### A table of volume per atom and band gap for crystals that contain sulfur

For this part of the report we calculated the volume per atom and band gap of 18 crystals that contain sulfur using r2SCAN in the unnamed plane-wave code, and the results are collected in the table. Only the mean atomic mass is not a calculated result here. It follows from the formula alone.

```
crystal      structure  volume per atom (Å³)  band gap (eV)  mean atomic mass (u)
Zr2Ge2SO          P4mm                 16.16            0.0                    63
Ni3S2              R32                 13.13            0.0                    48
In3Te2S         I4/mmm                 27.88            0.0                   105
InCuSeS             P1                 22.88            0.0                    72
HgPbSeS           Pmm2                 32.48            0.6                   130
MgCd2Hg3S6          Cm                 25.22            0.8                    87
Cu2BiSbS4       Pmn2_1                 21.43            0.9                    73
RuS2              Pnnm                 15.37            1.0                    55
Cd6Se5S           P3m1                 28.26            1.1                    92
Rb4Ni3Pd3S8         C2                 23.74            1.1                    61
LiTaS3             R3c                 19.15            1.2                    57
ZrHfS4           P-4m2                 20.63            1.2                    66
Cd6TeS5             C2                 26.82            1.3                    80
In2Se2S             P1                 28.62            1.7                    84
Zn2GaCuS4        I-42m                 19.07            1.7                    49
TaCu3Se3S          R3m                 22.22            1.8                    80
MgS          NiAs type                 17.69            4.1                    28
NaH3SO5             Cc                 10.65            6.2                    14
```

The volume per atom ranges from 10.65 Å³ for NaH3SO5 up to 32.48 Å³ for HgPbSeS. When we compare the volume per atom with the mean atomic mass, we see that a larger volume per atom usually comes with a higher mean atomic mass.

One case that goes against this is Rb4Ni3Pd3S8 compared with Cu2BiSbS4. With a volume per atom of 23.74 Å³ against 21.43 Å³, Rb4Ni3Pd3S8 has the larger volume per atom, but its mean atomic mass of 61 u is lower than the 73 u of Cu2BiSbS4. LiTaS3 and Zr2Ge2SO also break the pattern: LiTaS3 has the larger volume per atom (19.15 Å³ against 16.16 Å³), yet its mean atomic mass of 57 u is lower than the 63 u of Zr2Ge2SO. We split the table into the 5 crystals that contain selenium and the others. The mean volume per atom is 26.89 Å³ for the first group and 19.76 Å³ for the second.